## Crystals that contain antimony: transverse speed of sound and elastic constant C44

For 19 crystals that contain antimony we calculated transverse speed of sound and elastic constant C44 with PBE, using Quantum ESPRESSO 7.5, and collected the results in the table. Calculations of this kind do not show whether all of these crystals can be made, and some of them exist only on paper.

```
crystal        structure  transverse speed of sound (km/s)  C44 (GPa)
GaSb            wurtzite                             2.279      22.82
InAlSb2            P-4m2                             2.219      30.29
Al2GaInSb4         P-4m2                             2.341      32.65
AlGa2Sb3           I-4m2                             2.437      36.19
Ta3Sb              Pm-3n                             2.373      62.51
Al2SbP             P-4m2                             3.267      45.28
NbFeSb      half-Heusler                             3.059      64.37
BaMg2Sb2           P-3m1                             2.366      26.03
AlSb         zinc blende                             2.664      36.79
GaSb         zinc blende                             2.332      36.16
InSb         zinc blende                             1.904      25.54
B3SbAsP             P3m1                             4.779     101.89
Li2TaSbO6            R-3                             4.012     119.23
AlGa2Sb3            P3m1                             2.386      23.94
Al2SbAs            P-4m2                             2.945      42.79
AlB2SbP2            P3m1                             4.430      65.77
AlGa2SbAs2         I-4m2                             2.741      43.79
VFeSb       half-Heusler                             2.753      44.06
Al3SbAsP            P3m1                             3.271      32.41
```

B3SbAsP tops the table in transverse speed of sound with 4.779 km/s, while InSb comes last with 1.904 km/s. There is a tendency for the transverse speed of sound to be higher in crystals whose elastic constant C44 is higher. Ta3Sb and Al3SbAsP go against this. The elastic constant C44 is 62.51 GPa for Ta3Sb and 32.41 GPa for Al3SbAsP, while the transverse speed of sound is 2.373 km/s for Ta3Sb and 3.271 km/s for Al3SbAsP, so Ta3Sb has the lower transverse speed of sound despite its higher elastic constant C44. Replacing one element by its heavier group neighbours, as in AlSb 2.664 km/s, GaSb (zinc blende) 2.332 km/s, InSb 1.904 km/s, decreases the transverse speed of sound each time.